### The maximum zone-centre phonon frequency without LO shift and band gap of crystals of space group Pm as calculated

The table below lists the maximum zone-centre phonon frequency without LO shift and band gap of 7 crystals of space group Pm, as I calculated them with PBEsol in the unnamed plane-wave code.

| crystal | max. phonon at Γ, no LO shift (cm⁻¹) | band gap (eV) |
|---|---|---|
| K2TaNbO6 | 828.1 | 1.956 |
| Al4SeS3 | 481.6 | 1.661 |
| Mg2ZnCdO4 | 575.2 | 1.175 |
| BaCaSn2O6 | 759.3 | 1.141 |
| Ga2In2As3N | 484.1 | 0.000 |
| PdPt3TeSe3 | 267.0 | 0.000 |
| Cd2Hg2TeSe3 | 178.9 | 0.000 |

As a rule, the maximum zone-centre phonon frequency without LO shift and the band gap rise together in this table, though not in every case. I note BaCaSn2O6 and Al4SeS3 as one departure from the rule. The maximum zone-centre phonon frequency without LO shift of BaCaSn2O6 (759.3 cm⁻¹) is higher than that of Al4SeS3 (481.6 cm⁻¹), and still its band gap, 1.141 eV, is smaller than 1.661 eV. The 3 crystals that contain oxygen have a mean maximum zone-centre phonon frequency without LO shift of 720.9 cm⁻¹, the others one of 352.9 cm⁻¹. In maximum zone-centre phonon frequency without LO shift, Al4SeS3 and Ga2In2As3N are almost equal, at 481.6 cm⁻¹ and 484.1 cm⁻¹. In band gap they are not, at 1.661 eV and 0.000 eV.